**Computed effective electron mass, volume per atom, minimum direct gap and formation energy for crystals of space group P3m1**

The table lists the effective electron mass, volume per atom, minimum direct gap and formation energy of 8 crystals of space group P3m1, calculated with rSCAN in GPAW 26.7.0.

```
crystal	electron mass (mₑ)	volume per atom (Å³)	minimum direct gap (eV)	formation energy (eV/atom)
ZnHgS2	0.1	22.604	0.87	-0.59
Zn3Te2Se	0.1	26.433	1.10	-0.63
MgZn2Se3	0.1	23.793	2.09	-1.04
Al2GaInN4	0.2	11.925	1.72	-0.91
InBSbP	0.3	21.697	0.71	0.05
AlBSbP	0.3	19.425	1.43	-0.17
GaBSbP	0.4	19.276	1.12	-0.09
ScAl2GaN4	0.9	11.659	3.51	-1.38
```

Volume per atom and effective electron mass are negatively correlated in this set: crystals whose volume per atom is larger mostly have a smaller effective electron mass. The trend does not hold for InBSbP and Al2GaInN4. Although the volume per atom of InBSbP, 21.697 Å³, is larger than that of Al2GaInN4, 11.925 Å³, the effective electron mass of InBSbP (0.3 mₑ) is larger than that of Al2GaInN4 (0.2 mₑ). Down the group, the volume per atom does not change monotonically: AlBSbP 19.425 Å³, GaBSbP 19.276 Å³, InBSbP 21.697 Å³.

Not all of these crystals are necessarily makeable, and calculations of this kind do not decide the matter. Some exist only on paper.